Here we summarize PBEsol calculations in Quantum ESPRESSO of the formation energy and mean nearest-neighbour distance for 9 crystals of space group I4/mmm.

| crystal | formation energy (eV/atom) | mean nearest-neighbour distance (Å) |
|---|---|---|
| NiCuIr2 | 0.17 | 2.586 |
| Cu4Ag3 | 0.05 | 2.568 |
| Sn4PbTe4Se | -0.33 | 3.079 |
| ScCu2PS2 | -0.54 | 2.389 |
| K5Sr2As3 | -0.58 | 3.329 |
| Sc2AlInN4 | -1.24 | 2.142 |
| Mg3Br4F2 | -2.11 | 2.258 |
| Sr2Ti2As2OF2 | -2.45 | 2.351 |
| Ba2HfO4 | -3.25 | 2.235 |

The formation energy spans from -3.25 eV/atom for Ba2HfO4 to 0.17 eV/atom for NiCuIr2. There is a tendency for the formation energy and the mean nearest-neighbour distance to rise together, so a higher formation energy usually comes with a larger mean nearest-neighbour distance. One exception is Cu4Ag3, with a formation energy of 0.05 eV/atom and a mean nearest-neighbour distance of 2.568 Å, compared with K5Sr2As3, with a formation energy of -0.58 eV/atom and a mean nearest-neighbour distance of 3.329 Å. Its formation energy is higher, but its mean nearest-neighbour distance is smaller. If we split the table, the 3 crystals that contain copper come to a mean formation energy of -0.11 eV/atom, compared with -1.66 eV/atom for the remaining ones.